## Crystals that contain cobalt: shear modulus and formation energy

Table below has 16 crystals that contain cobalt. Columns: shear modulus and formation energy. All values calculated with SevenNet-l3i5 in SevenNet.

```
crystal,structure,shear modulus (GPa),formation energy (eV/atom)
Ti3Co8W,R3m,75.21,-0.3011
LuCo4P2,P4_2/mnm,69.95,-0.8012
CoPd3,Cu3Au type,68.21,0.0414
FeCoNiPd,P2/m,65.95,0.0437
MnCo2WP2,Pmn2_1,65.71,-0.5761
Fe4Co3,R3,65.10,-0.0864
Co2NiSn,P4/mmm,60.75,-0.0197
TiCo2NiSi2,Pmn2_1,58.22,-0.6774
FeCoAuPd,Pmmm,55.13,0.0640
HfCo3,Cu3Au type,37.68,-0.2880
Ti4Co5Pt,P4/mmm,37.42,-0.3940
TiCoAuMo,P4mm,35.20,-0.1369
Mn6CoIrN2,Fm-3m,34.57,-0.1031
Al8CoNi3,P4/mmm,27.32,-0.4244
Co2NiRuSi8,P2/m,21.40,-0.4387
Zr2CoCu,Pm,15.87,-0.2375
```

- FeCoAuPd has the highest formation energy in the table, 0.0640 eV/atom. LuCo4P2 has the lowest, −0.8012 eV/atom.
- Checked shear modulus against formation energy. No clear relation in this set.
- MnCo2WP2 and Fe4Co3 barely differ in shear modulus (65.71 GPa, 65.10 GPa). In formation energy they are well apart (−0.5761 eV/atom, −0.0864 eV/atom).